# The substitution energy, distance to the site's neighbours and change in volume per atom of point defects in crystals that contain molybdenum

Here we collect the substitution energy, distance to the site's neighbours and change in volume per atom of 17 point defects in crystals that contain molybdenum. Every value was calculated with rev-vdW-DF2, using VASP.

| crystal | crystal structure | defect | substitution energy (eV) | mean distance to neighbours (Å) | change in volume (%) |
|---|---|---|---|---|---|
| TiMo3Te5Se3 | P3m1 | As-doped, cell of 36 atoms | 1.15 | 2.547 | -0.20 |
| WMoTe2S2 | P3m1 | V-doped, cell of 24 atoms | -0.65 | 2.533 | -0.45 |
| WMoS4 | P-6m2 | Nb-doped, cell of 24 atoms | -0.52 | 2.440 | 0.25 |
| TaMoSe4 | P-6m2 | Sb-doped, cell of 24 atoms | 3.71 | 2.760 | 3.04 |
| NbWMo2Se8 | P-6m2 | Bi-doped, cell of 36 atoms | 2.42 | 2.892 | 1.34 |
| MoTeSe | P-6m2 | Al-doped, cell of 24 atoms | 2.20 | 2.586 | 0.23 |
| WMoTe2Se2 | P3m1 | Bi-doped, +2.25% biaxial strain in the (0001) plane, cell of 24 atoms | 3.53 | 2.920 | 1.40 |
| NbWMo2S8 | Pmm2 | Bi-doped, cell of 24 atoms | 2.33 | 3.000 | 4.13 |
| Mo4Se7S | Pm | Cl-doped, cell of 24 atoms | 0.63 | 2.527 | -0.88 |
| WMo3Te6Se2 | P-6m2 | I-doped, cell of 36 atoms | 0.97 | 2.809 | 0.97 |
| MoSe2 | R3m | As-doped, cell of 36 atoms | 1.36 | 2.556 | -1.35 |
| ZrMoS4 | P-6m2 | Bi-doped, cell of 24 atoms | 3.71 | 2.712 | 5.90 |
| MoTe2 | P6_3/mmc | Cl-doped, cell of 24 atoms | -0.15 | 2.485 | -1.25 |
| NbMoSe2S2 | P-6m2 | Sb-doped, cell of 24 atoms | 4.34 | 2.708 | 3.46 |
| MoPI | P6_3mc | Te-doped, cell of 24 atoms | -0.27 | 2.749 | -0.15 |
| Mo2TeSe3 | P3m1 | Fe-doped, cell of 24 atoms | 1.76 | 2.551 | -0.46 |
| TaMoSe3S | P3m1 | Br-doped, cell of 24 atoms | 0.82 | 2.631 | 0.30 |

The change in volume per atom ranges from -1.35 % for As-doped MoSe2 up to 5.90 % for Bi-doped ZrMoS4. As a rule of thumb, the change in volume per atom tends to be larger where the distance to the site's neighbours is larger. There are exceptions. Not all crystals follow this pattern. The distance to the site's neighbours is larger for As-doped MoSe2 (2.556 Å) than for Nb-doped WMoS4 (2.440 Å), whereas the change in volume per atom of As-doped MoSe2 (-1.35 %) is smaller than that of Nb-doped WMoS4 (0.25 %).